## Crystals of three elements: calculated band gap and minimum optical phonon frequency

This table collects our PBE+D3(BJ) results for the band gap and minimum optical phonon frequency of 13 crystals of three elements. We run all calculations in CP2K.

| crystal | structure | band gap (eV) | min. optical phonon at Γ (cm⁻¹) |
|---|---|---|---|
| ZnSiN2 | P-6m2 | 0.00 | -227 |
| AlInP2 | P-4m2 | 1.69 | 96 |
| LiBiO3 | R-3c | 0.47 | -180 |
| GaInN2 | P3m1 | 0.23 | 132 |
| In2CS | P3m1 | 0.00 | 63 |
| GeSn5N8 | Pm | 0.24 | -101 |
| GaInSb2 | P3m1 | 0.00 | 59 |
| GaBP2 | P-4m2 | 0.25 | -82 |
| In4AsP3 | Amm2 | 0.23 | 45 |
| AlGa2As3 | Imm2 | 0.85 | 96 |
| InAlSb2 | R3m | 0.40 | 36 |
| In3Sb2P | I-4m2 | 0.00 | 33 |
| In2SbN | P-4m2 | 0.00 | 50 |

In this table, band gap and minimum optical phonon frequency show no clear relation. Among the crystals that contain aluminium, 3 in all, the mean band gap is 0.98 eV. For the rest it is 0.14 eV. With PBE+D3(BJ), calculated band gaps tend to fall below measured values. A minus sign in front of a phonon frequency in the table denotes an imaginary frequency, and an imaginary frequency means that the structure is not stable in this form.